Density and volume per atom for a set of crystals that contain niobium

The density and volume per atom of 17 crystals that contain niobium were obtained from PBEsol calculations run in VASP, and the results are tabulated here. The column of mean atomic mass was derived from the formulas alone.

\begin{tabular}{lrrrr}
\hline
crystal & structure & mean atomic mass (u) & density (g/cm³) & volume per atom (Å³) \\
\hline
MgNbPt2 & P4/mmm & 126.84 & 13.5 & 15.600 \\
Ta4Nb3C7 & R-3m & 77.61 & 11.7 & 10.985 \\
Ta2NbC3 & P-62c & 81.81 & 11.4 & 11.919 \\
TaNb3Sb4 & Pmm2 & 118.34 & 9.5 & 20.703 \\
NbW3Si6Ge2 & Cm & 79.85 & 9.5 & 13.997 \\
TiTaNbC3 & P3m1 & 59.63 & 9.3 & 10.648 \\
Nb4Cr4CN3 & Amm2 & 52.80 & 8.0 & 10.985 \\
Nb2AgBiO6 & Pmm2 & 59.87 & 8.0 & 12.454 \\
Zr2TiNbN4 & P-6m2 & 47.41 & 7.3 & 10.814 \\
Ta2NbVO8 & C222 & 52.81 & 6.9 & 12.680 \\
Nb3VSe6 & P6\_322 & 80.35 & 6.9 & 19.367 \\
Nb3RuO8 & R-3 & 42.32 & 6.8 & 10.301 \\
ZrNb2RuSi4 & Pm & 61.31 & 6.7 & 15.108 \\
La3Y3TaNbO14 & P1 & 53.70 & 6.5 & 13.725 \\
NbVC2 & R3m & 41.97 & 5.6 & 12.425 \\
LiNbFeBiO6 & Pm & 46.07 & 5.6 & 13.680 \\
Li2TaNbO6 & I4mm & 38.37 & 5.2 & 12.341 \\
\hline
\end{tabular}

In most cases, a higher mean atomic mass went with a higher density. One counterexample was ZrNb2RuSi4, whose mean atomic mass of 61.31 u was higher than that of Nb4Cr4CN3, at 52.80 u. Its density, 6.7 g/cm³, was nevertheless lower than the 8.0 g/cm³ found for Nb4Cr4CN3. The lower density of ZrNb2RuSi4 came from the room its atoms took up, 15.108 Å³ per atom against 10.985 Å³ for Nb4Cr4CN3. This outweighed their higher mass. Calculations of this kind did not show whether all of these crystals can be made, and some of them exist only on paper.